**Computed mean nearest-neighbour distance and lattice parameter c of crystals of space group P2_1/m that contain nitrogen**

I calculated the mean nearest-neighbour distance and lattice parameter c of 6 crystals of space group P2_1/m that contain nitrogen with PET-OMat-S in UPET, and the results are in the table below.

| crystal | mean nearest-neighbour distance (Å) | c (Å) |
|---|---|---|
| Sc2GaInN4 | 2.22 | 10.581 |
| Sn3P2N2 | 2.21 | 9.625 |
| Sc3GaN4 | 2.20 | 10.428 |
| Ge3P2N2 | 2.01 | 8.990 |
| Ga2InN3 | 1.99 | 8.784 |
| Si3P2N2 | 1.89 | 8.465 |

Of all the crystals here, Sc2GaInN4 has the largest lattice parameter c (10.581 Å), while Si3P2N2 has the smallest (8.465 Å). On the whole, the mean nearest-neighbour distance tends to be larger where the lattice parameter c is larger. Sc3GaN4 and Sn3P2N2 go against this. The lattice parameter c of Sc3GaN4 is larger (10.428 Å against 9.625 Å), but its mean nearest-neighbour distance is smaller than that of Sn3P2N2 (2.20 Å against 2.21 Å). If you separate the 3 crystals that contain gallium from the others, the mean lattice parameter c comes to 9.931 Å for them and 9.027 Å for the rest.